This table contains 8 point defects in crystals that contain germanium together with their distance to the site's neighbours and change in volume per atom, each calculated with MACE-MPA-0 as implemented in MACE 0.3.16.

| crystal | crystal structure | defect | mean distance to neighbours (Å) | change in volume (%) |
|---|---|---|---|---|
| Si3Ge3Sn2 | Cm | Sb-doped, cell of 32 atoms | 2.666 | -0.2 |
| Si3GeSn2C4 | P3m1 | B-doped, cell of 40 atoms | 2.117 | 0.1 |
| Si7Ge | P2_1/m | Sb-doped, cell of 32 atoms | 2.582 | 1.7 |
| CeCu2Ge2 | I4/mmm | 10% Bi | 2.731 | 3.0 |
| TiVGe4 | F222 | Mn-doped, cell of 36 atoms | 2.780 | 0.5 |
| GeSn | P3m1 | 25% Bi | 2.812 | 4.3 |
| W3Si4Ge2 | C2/m | 6.25% Ga | 2.675 | 0.5 |
| ZnGeP2 | I-42d | Cu-doped, cell of 40 atoms | 2.283 | -1.0 |

The change in volume per atom ranges from -1.0 % for Cu-doped ZnGeP2 to 4.3 % for GeSn with 25% Bi. The change in volume per atom tends to increase with the distance to the site's neighbours: crystals whose distance to the site's neighbours is larger mostly have a larger change in volume per atom. One deviation concerns Mn-doped TiVGe4 and Sb-doped Si7Ge: with 2.780 Å against 2.582 Å, Mn-doped TiVGe4 has the larger distance to the site's neighbours, yet its change in volume per atom, 0.5 %, is smaller than the 1.7 % of Sb-doped Si7Ge.